### Table of density of states near the Fermi level, surface energy and work function for films that contain niobium

Quantum ESPRESSO 7.5 calculations at the PBEsol level provide the density of states near the Fermi level, surface energy and work function listed here for 10 films that contain niobium.

```
crystal         crystal structure    film  DOS within 0.2 eV of the Fermi level (states/eV per atom)  surface energy (J/m²)  work function (eV)
TaNb2C3(10-10)              P-3m1   8.2 Å                                                      0.369                  3.509               4.131
Ti2NbN3(001)                 Immm   4.5 Å                                                      0.590                  2.896               3.451
Nb2Mo3(110)                I4/mmm   9.0 Å                                                      0.784                  2.867               4.515
Ti5NbN6(100)                 C2/m  13.5 Å                                                      0.395                  2.857               3.368
NbC(110)              zinc blende   8.5 Å                                                      0.435                  2.195               4.011
Hf4NbC5(110)               I4/mmm   4.6 Å                                                      0.246                  2.051               3.221
NbSi2(001)                 I4/mmm  12.3 Å                                                      0.359                  1.967               4.249
Nb4N3(100)                 I4/mmm   6.5 Å                                                      0.523                  1.936               3.412
NbWO4(100)                P-42_1m   7.4 Å                                                      0.155                  1.368               4.835
TiNbSi2(010)                 Cmmm   4.5 Å                                                      0.633                  1.355               3.772
```

There is no clear link between surface energy and density of states near the Fermi level among these crystals. A similar surface energy does not imply a similar density of states near the Fermi level: Nb2Mo3(110) and Ti5NbN6(100) have 2.867 J/m² and 2.857 J/m², but 0.784 states/eV per atom and 0.395 states/eV per atom.